# Calculated net spin moment per atom, degree of spin polarisation near the Fermi level and density of states near the Fermi level for crystals of three elements

This table covers 8 crystals of three elements. It gives their net spin moment per atom, degree of spin polarisation near the Fermi level and density of states near the Fermi level, calculated with v2-sregTM. The program was VASP. A relaxation with r2SCAN preceded these calculations.

```json
[
  {"crystal": "Mn4In5Ni", "structure": "P4/mmm", "net moment per atom (μB)": 1.360, "degree of spin polarisation (%)": 44, "DOS within 0.2 eV of the Fermi level (states/eV per atom)": 0.673},
  {"crystal": "V2Zn5Pt", "structure": "C222", "net moment per atom (μB)": 0.391, "degree of spin polarisation (%)": 33, "DOS within 0.2 eV of the Fermi level (states/eV per atom)": 0.630},
  {"crystal": "TiGaO3", "structure": "R3c", "net moment per atom (μB)": 0.200, "degree of spin polarisation (%)": 100, "DOS within 0.2 eV of the Fermi level (states/eV per atom)": 0.610},
  {"crystal": "TiAlCu2", "structure": "P4/mmm", "net moment per atom (μB)": 0.215, "degree of spin polarisation (%)": 12, "DOS within 0.2 eV of the Fermi level (states/eV per atom)": 0.532},
  {"crystal": "Mn4Al5Ni", "structure": "P4/mmm", "net moment per atom (μB)": 0.965, "degree of spin polarisation (%)": 28, "DOS within 0.2 eV of the Fermi level (states/eV per atom)": 0.486},
  {"crystal": "V2Zn5Al", "structure": "C222", "net moment per atom (μB)": 0.621, "degree of spin polarisation (%)": 71, "DOS within 0.2 eV of the Fermi level (states/eV per atom)": 0.460},
  {"crystal": "Mn4Ga5Ni", "structure": "P4/mmm", "net moment per atom (μB)": 1.019, "degree of spin polarisation (%)": 20, "DOS within 0.2 eV of the Fermi level (states/eV per atom)": 0.450},
  {"crystal": "V2Zn5In", "structure": "C222", "net moment per atom (μB)": 0.625, "degree of spin polarisation (%)": 87, "DOS within 0.2 eV of the Fermi level (states/eV per atom)": 0.406}
]
```

The degree of spin polarisation near the Fermi level ranges from 12 % for TiAlCu2 to 100 % for TiGaO3. The net spin moment per atom does not predict the degree of spin polarisation near the Fermi level here. No clear tendency is visible.